**Volume per atom and longitudinal speed of sound of crystals of space group C2/m: calculated values**

For 16 crystals of space group C2/m, the volume per atom and longitudinal speed of sound were calculated with PET-OMat-S, using UPET, and are listed below.

```
crystal     volume per atom (Å³)  longitudinal speed of sound (km/s)
K2BiSbTe4                 37.336                               2.942
Ag2GePbS4                 20.331                               3.768
Co2NiPt                   12.227                               4.991
YS2                       23.073                               5.409
Mg                        22.729                               5.487
Ir3RuSi8                  15.607                               5.513
Mn2FeCo5                  11.478                               5.593
Ta6C5                     12.127                               5.713
V2Co3Cu3                  11.532                               5.844
Ni2Mo3                    13.713                               5.960
Rh2Ru5                    13.869                               6.467
Ta5MoC6                   11.104                               6.471
ZrTaNb4N6                 11.209                               6.769
Sc2Al3GaN6                 9.708                               9.562
Sc5Al3N8                  10.425                               9.740
MnCrB8                     7.337                              11.402
```

The longitudinal speed of sound and the volume per atom tend to move in opposite directions: where the longitudinal speed of sound is higher, the volume per atom is mostly smaller. The tendency does not hold for Rh2Ru5 compared with Mn2FeCo5. Although the longitudinal speed of sound of Rh2Ru5 is higher, at 6.467 km/s against 5.593 km/s, its volume per atom of 13.869 Å³ is larger than the 11.478 Å³ of Mn2FeCo5. In the table, the volume per atom of K2BiSbTe4 (37.336 Å³) is the largest, and that of MnCrB8 (7.337 Å³) the smallest.